Calculated maximum gap near the Fermi level, distance to the site's neighbours and change in volume per atom of chlorine-doped crystals

For 19 chlorine-doped crystals we calculated the maximum gap near the Fermi level, distance to the site's neighbours and change in volume per atom with r2SCAN in VASP, and the results are in the table below.

| crystal | crystal structure | defect | max. gap near the Fermi level (eV) | mean distance to neighbours (Å) | change in volume (%) |
|---|---|---|---|---|---|
| LiF | wurtzite | Cl-doped, cell of 36 atoms | 7.538 | 2.2458 | 4.4 |
| Sr2NbAlO6 | Fm-3m | Cl-doped, cell of 40 atoms | 3.250 | 2.2604 | 3.6 |
| BaSrO2 | P-6m2 | Cl-doped, cell of 36 atoms | 3.153 | 2.9090 | 3.1 |
| Sr2ZrTiO6 | I4/m | Cl-doped, cell of 30 atoms | 3.151 | 2.4468 | 4.0 |
| BN | zinc blende | Cl-doped, cell of 32 atoms | 3.003 | 1.9929 | 6.2 |
| In2SiGeO7 | Cm | Cl-doped, cell of 33 atoms | 2.627 | 2.2020 | 4.8 |
| Mg3ZnTe4 | P-43m | Cl-doped, cell of 32 atoms | 2.316 | 2.9848 | 0.1 |
| Sc2SeO2 | I4/mmm | Cl-doped, cell of 25 atoms | 2.248 | 3.3421 | 0.0 |
| BeTe | zinc blende | Cl-doped, cell of 54 atoms | 2.181 | 2.5543 | −0.6 |
| BaSr2Ti3O9 | P-3m1 | Cl-doped, cell of 30 atoms | 2.134 | 2.4147 | 4.4 |
| KNbO3 | Amm2 | Cl-doped, cell of 40 atoms | 2.001 | 2.4999 | 2.7 |
| SiC | wurtzite | Cl-doped, cell of 36 atoms | 1.974 | 2.4116 | 3.7 |
| ZnSe | wurtzite | Cl-doped, cell of 36 atoms | 1.819 | 2.5859 | 1.4 |
| Na2Zn2O3 | P4_32_12 | Cl-doped, cell of 28 atoms | 1.733 | 2.3798 | 7.1 |
| In2O3 | Pbcn | Cl-doped, cell of 40 atoms | 1.366 | 2.5253 | 3.7 |
| VTl3Se4 | I-43m | Cl-doped, cell of 32 atoms | 1.256 | 2.2619 | 0.3 |
| Cd3SeS2 | P3m1 | Cl-doped, cell of 24 atoms | 1.021 | 2.7860 | 2.4 |
| Cd2HgS3 | I-4m2 | Cl-doped, cell of 30 atoms | 0.844 | 2.7919 | 2.0 |
| CdTe | P3_121 | Cl-doped, cell of 24 atoms | 0.538 | 2.9171 | −0.2 |

In terms of distance to the site's neighbours, Cl-doped BN sits at the low end with 1.9929 Å and Cl-doped Sc2SeO2 at the high end with 3.3421 Å. On the whole, the distance to the site's neighbours and the change in volume per atom move in opposite directions: a larger distance to the site's neighbours tends to come with a smaller change in volume per atom. Cl-doped In2O3 and Cl-doped VTl3Se4 do not follow this. The distance to the site's neighbours of Cl-doped In2O3 is larger (2.5253 Å versus 2.2619 Å), but its change in volume per atom of 3.7 % is larger than the 0.3 % of Cl-doped VTl3Se4.